# The band gaps of crystals that contain germanium, calculated

For 17 crystals that contain germanium, the table shows band gaps. These are results of HSE06 calculations run in the unnamed code. The structures had been relaxed beforehand with PBEsol. Unlike the other columns, mean atomic mass follows from the formula alone.

| crystal | structure | band gap (eV) | mean atomic mass (u) |
|---|---|---|---|
| PdMoGe2 | P2_1 | 0.00 | 87 |
| Mn3Ge2Pb | P6/mmm | 0.00 | 86 |
| FeGe2 | I4/mcm | 0.00 | 67 |
| MnGe | P2_13 | 0.00 | 64 |
| CaCoNiGe2 | I-4m2 | 0.00 | 61 |
| Ge3P4 | P6_3/m | 0.00 | 49 |
| ZnBeGeSnP4 | I-4 | 1.77 | 49 |
| ZrGeN2 | P4/mmm | 0.00 | 48 |
| GeSnO4 | Pmmm | 2.55 | 43 |
| K2Ag2SiGeO6 | C2 | 2.69 | 41 |
| MgZnGeO3 | P3m1 | 1.14 | 35 |
| GeO2 | P6_222 | 5.13 | 35 |
| TiNi4GeO8 | F-43m | 3.68 | 35 |
| Si7Ge | P-43m | 0.94 | 34 |
| Si2GeO6 | C222 | 6.53 | 25 |
| Si5GeN8 | Pm | 5.59 | 23 |
| LiGeBO4 | I-4 | 6.67 | 22 |

Broadly, as the mean atomic mass rises here, the band gap falls. K2Ag2SiGeO6 goes against this. Its mean atomic mass is higher than that of Si7Ge (41 u against 34 u), yet its band gap is larger (2.69 eV against 0.94 eV). Among the crystals, the 7 that contain oxygen average 4.06 eV in band gap. The others average 0.83 eV.